# Results for crystals that contain oxygen: volume per atom and density

We calculated the volume per atom and density of 13 crystals that contain oxygen with r2SCAN in the unnamed plane-wave code and give the results in the table. The mean atomic mass needs no calculation of the crystal. It is fixed by the chemical formula.

```
crystal      structure  mean atomic mass (u)  volume per atom (Å³)  density (g/cm³)
CO2               Imma                  14.7                  11.0              2.2
SiO2             I-42d                  20.0                  14.9              2.2
SiO2          P4_32_12                  20.0                  14.3              2.3
SnO2            P6_422                  50.2                  22.7              3.7
SrO        zinc blende                  51.8                  21.8              4.0
NaTiO2            R-3m                  25.7                  10.4              4.1
MgZnO2             R3m                  30.4                  11.8              4.3
Nb2O5             C2/m                  38.0                  14.0              4.5
Cd2SO            P-4m2                  68.2                  20.3              5.6
Zr3O          P6_3/mmc                  72.4                  17.9              6.7
SnO          NiAs type                  67.4                  16.3              6.9
Sn3O        Cu3Au type                  93.0                  21.5              7.2
Ba2TaBiO6        Fm-3m                  76.1                  15.9              7.9
```

In most cases a crystal whose volume per atom is larger than another's also has a mean atomic mass that is higher. SnO2 and Ba2TaBiO6 go the other way. Although the volume per atom of SnO2 is larger (22.7 Å³ versus 15.9 Å³), its mean atomic mass of 50.2 u is lower than the 76.1 u found for Ba2TaBiO6. A further case is SrO compared with Zr3O. Although SrO has the larger volume per atom of the two, at 21.8 Å³ against 17.9 Å³, it shows the lower mean atomic mass, 51.8 u against 72.4 u. The 3 crystals that contain tin have a mean volume per atom of 20.2 Å³, the others one of 15.2 Å³. For SrO the volume per atom is 21.8 Å³ and the mean atomic mass 51.8 u. For Sn3O the volume per atom is about the same, 21.5 Å³, but the mean atomic mass is 93.0 u. Of the crystals in the table, SnO2 has the largest volume per atom, 22.7 Å³, and NaTiO2 the smallest, 10.4 Å³.